### Computed values of formation energy, transverse speed of sound and elastic constant C33 for crystals of space group P3m1

The following table holds calculated formation energy, transverse speed of sound and elastic constant C33 for 9 crystals of space group P3m1. The calculations used PET-MAD-S 1.6 and were run in UPET.

| crystal | formation energy (eV/atom) | transverse speed of sound (km/s) | C33 (GPa) |
|---|---|---|---|
| GeSn2Pb3 | 0.1609 | 1.5 | 66 |
| Mg4Hg2Te3Se3 | -0.9193 | 1.7 | 69 |
| HfNbSi | -0.1894 | 2.3 | 221 |
| Al2BiAs | -0.2221 | 2.4 | 120 |
| AlCuAgIr | -0.1400 | 2.5 | 263 |
| MgZn6HgS8 | -0.9862 | 2.5 | 132 |
| Si3Ge | 0.0124 | 4.1 | 190 |
| ZrNbCN | -1.2374 | 4.7 | 566 |
| MgSiN2 | -1.0304 | 5.6 | 369 |

The elastic constant C33 ranges from 66 GPa for GeSn2Pb3 to 566 GPa for ZrNbCN. As a tendency, the elastic constant C33 is higher in those crystals whose transverse speed of sound is higher. MgZn6HgS8 and HfNbSi go against this tendency: MgZn6HgS8 has the higher transverse speed of sound of the two (2.5 km/s against 2.3 km/s), yet its elastic constant C33, 132 GPa, is lower than that of HfNbSi, 221 GPa.